Exercise: product of resistivity and mean free path and formation energy for a set of crystals of space group Fmmm

We begin with a table of 11 crystals of space group Fmmm, giving the product of resistivity and mean free path and formation energy of each as calculated with PBEsol in the program VASP.

| crystal | resistivity × mean free path (×10⁻¹⁶ Ω m²) | formation energy (eV/atom) |
|---|---|---|
| W2Mo | 7.38 | 0.000 |
| HfTaSi | 14.28 | −0.704 |
| TiW4 | 8.16 | −0.035 |
| AgRe2 | 6.96 | 0.465 |
| Ta2Mo | 5.64 | −0.071 |
| Nb2Mo | 5.78 | −0.060 |
| NbW4 | 9.11 | −0.041 |
| NbMoSi | 10.52 | −0.483 |
| HfMoSi | 13.56 | −0.550 |
| TaMoSi | 10.44 | −0.455 |
| Al2Mo | 7.83 | −0.029 |

Of all the crystals listed, AgRe2 has the highest formation energy (0.465 eV/atom) and HfTaSi the lowest (−0.704 eV/atom). Crystals with a larger product of resistivity and mean free path tend, on the whole, to have a lower formation energy. Compare Al2Mo with Ta2Mo: Al2Mo has the larger product of resistivity and mean free path, 7.83 ×10⁻¹⁶ Ω m² as against 5.64 ×10⁻¹⁶ Ω m², and yet its formation energy (−0.029 eV/atom) is higher than that of Ta2Mo (−0.071 eV/atom). Likewise, W2Mo has a larger product of resistivity and mean free path than Nb2Mo (7.38 ×10⁻¹⁶ Ω m² and 5.78 ×10⁻¹⁶ Ω m² respectively), while its formation energy is higher (0.000 eV/atom and −0.060 eV/atom).